We calculated the density of states near the Fermi level, mean nearest-neighbour distance and surface energy of 13 films that contain ruthenium with PBEsol as implemented in Quantum ESPRESSO 7.5, and the table that follows reports the values obtained.

```
crystal           crystal structure    film  DOS within 0.2 eV of the Fermi level (states/eV per atom)  mean nearest-neighbour distance (Å)  surface energy (J/m²)
NiRu2(11-20)                  P-3m1   5.3 Å                                                      1.435                                2.458                  2.961
RhRu2(001)                     C2/m   6.1 Å                                                      1.408                                2.591                  2.849
NiCuRu2(11-20)                 R-3m   6.5 Å                                                      1.299                                2.468                  2.697
NiRu3(110)                     Pmmm   4.3 Å                                                      1.226                                2.495                  2.477
Rh5Ru(100)                     C2/m  17.0 Å                                                      1.194                                2.628                  2.730
LaRu3SiSb(11-20)              P-6m2   5.7 Å                                                      1.120                                2.553                  1.576
IrRu2(0001)               CdI2 type  19.7 Å                                                      1.105                                2.638                  3.247
NbRuO4(100)                    Cmmm   9.7 Å                                                      0.806                                1.944                  1.227
Hf2NiRu(110)                 P4/mmm   6.7 Å                                                      0.675                                2.666                  2.025
RuO2(110)                      Pa-3   5.1 Å                                                      0.620                                1.881                  1.952
NiRuSi2(110)                 P4/mmm   8.2 Å                                                      0.555                                2.411                  1.306
VRuO4(100)                     Cmmm   9.8 Å                                                      0.540                                1.878                  1.083
NiRuSi4(100)                   C2/m  12.4 Å                                                      0.348                                2.321                  1.422
```

The calculated mean nearest-neighbour distance reaches its largest value for Hf2NiRu(110), namely 2.666 Å, and its smallest for VRuO4(100), namely 1.878 Å. A general tendency emerges from the data, in that a larger mean nearest-neighbour distance is usually found in crystals with a higher surface energy. Not all crystals follow the trend, as NiRu2(11-20) and Hf2NiRu(110) show. The surface energy is higher for NiRu2(11-20) (2.961 J/m² versus 2.025 J/m²), but the mean nearest-neighbour distance of NiRu2(11-20), 2.458 Å, is smaller than that of Hf2NiRu(110), 2.666 Å.